Fermi velocity and density of states near the Fermi level of crystals of two elements

The Fermi velocity and density of states near the Fermi level of 12 crystals of two elements were computed with PBE in FLEUR. The table collects the results. The crystal structures had been relaxed beforehand with PBEsol. The mean atomic mass needs no calculation. It follows from the formula.

```
crystal               mean Fermi velocity (×10⁵ m/s)  DOS within 0.2 eV of the Fermi level (states/eV per atom)  mean atomic mass (u)
NiPd (P-3m1)                                   2.067                                                      1.928                    83
MnCo (Cmmm)                                    2.680                                                      1.474                    57
CoMo2 (fluorite)                               3.339                                                      1.297                    84
V3Si (Fm-3m)                                   2.099                                                      1.221                    45
AlRh3 (P-6m2)                                  2.984                                                      1.204                    84
CoIr2 (Immm)                                   4.078                                                      1.113                   148
WP (I4_1md)                                    4.818                                                      0.526                   107
Hg2Ge (antifluorite)                           9.463                                                      0.369                   158
InCu (WC type)                                10.149                                                      0.309                    89
Ag3Sn (P-3m1)                                 11.168                                                      0.293                   111
AlAg (NiAs type)                               9.589                                                      0.289                    67
SiPb3 (P-4m2)                                  6.274                                                      0.267                   162
```

Of all entries, Ag3Sn has the highest Fermi velocity (11.168 ×10⁵ m/s). NiPd has the lowest (2.067 ×10⁵ m/s). In general, a higher Fermi velocity goes with a lower density of states near the Fermi level, with some exceptions. An exception is InCu. Its Fermi velocity is higher than that of SiPb3 (10.149 ×10⁵ m/s against 6.274 ×10⁵ m/s), but its density of states near the Fermi level is higher: 0.309 states/eV per atom against 0.267 states/eV per atom.